Listed here are volume per atom and density for 9 crystals of three elements. The values were obtained from calculations with PBE in VASP. The mean atomic mass is not a calculated result. It follows directly from the chemical formula.

| crystal | mean atomic mass (u) | volume per atom (Å³) | density (g/cm³) |
|---|---|---|---|
| Pt6Si3Ge (C2/m) | 132.7 | 15.676 | 14.06 |
| ZrTiSi2 (Pmn2_1) | 48.8 | 16.353 | 4.96 |
| Lu2Ga8Co (P4/mmm) | 87.9 | 17.678 | 8.25 |
| TaBiSe4 (Cmmm) | 117.6 | 28.820 | 6.78 |
| CaAgAs (P-62m) | 74.3 | 21.821 | 5.65 |
| AgSbTe2 (P4/mmm) | 121.2 | 28.637 | 7.03 |
| Co4NiSi10 (I4/m) | 38.4 | 12.873 | 4.95 |
| Cu3SnO (P-4m2) | 65.1 | 15.081 | 7.16 |
| Lu3ZrS4 (Pm-3m) | 93.0 | 19.167 | 8.06 |

In general, the density is higher where the mean atomic mass is higher. Not all crystals follow this pattern. For AgSbTe2, the mean atomic mass is 121.2 u and thus higher than the 87.9 u of Lu2Ga8Co, while the density of AgSbTe2 (7.03 g/cm³) is lower than that of Lu2Ga8Co (8.25 g/cm³). Although its atoms are heavier on average than those of Lu2Ga8Co, AgSbTe2 is the less dense crystal. Each atom takes up more room (28.637 Å³ against 17.678 Å³), and density is the mean atomic mass divided by the volume per atom.